**Calculated formation energy and mean nearest-neighbour distance of crystals that contain sulfur**

For 7 crystals that contain sulfur, we calculated the formation energy and mean nearest-neighbour distance with PET-OMAD-S+D3(BJ), using UPET. The results are collected in the table below. No calculation was needed for the mean atomic mass, which is given by the formula.

```
crystal           formation energy (eV/atom)  mean atomic mass (u)  mean nearest-neighbour distance (Å)
BaNa2S2 (P-3m1)                      -1.6084                  49.5                                 2.83
Mg3Te2S (P3m1)                       -0.9545                  60.0                                 2.58
W4TeS7 (P3m1)                        -0.8759                  90.6                                 2.42
Zn3Se2S (Cmc2_1)                     -0.6872                  64.4                                 2.34
TiCu4S4 (I-42m)                      -0.6742                  47.8                                 2.25
In8Se5S3 (Cm)                        -0.4861                  88.1                                 2.56
GeSeS (Pc)                           -0.3119                  61.2                                 2.27
```

The formation energy ranges from -1.6084 eV/atom for BaNa2S2 to -0.3119 eV/atom for GeSeS. As a rule, the formation energy tends to be lower where the mean nearest-neighbour distance is larger.

Against the tendency, the formation energy of In8Se5S3 is higher than that of Zn3Se2S (-0.4861 eV/atom against -0.6872 eV/atom), even though In8Se5S3 has the larger mean nearest-neighbour distance (2.56 Å against 2.34 Å). For the 3 entries that contain selenium, the formation energy averages -0.4951 eV/atom. The remaining entries average -1.0283 eV/atom.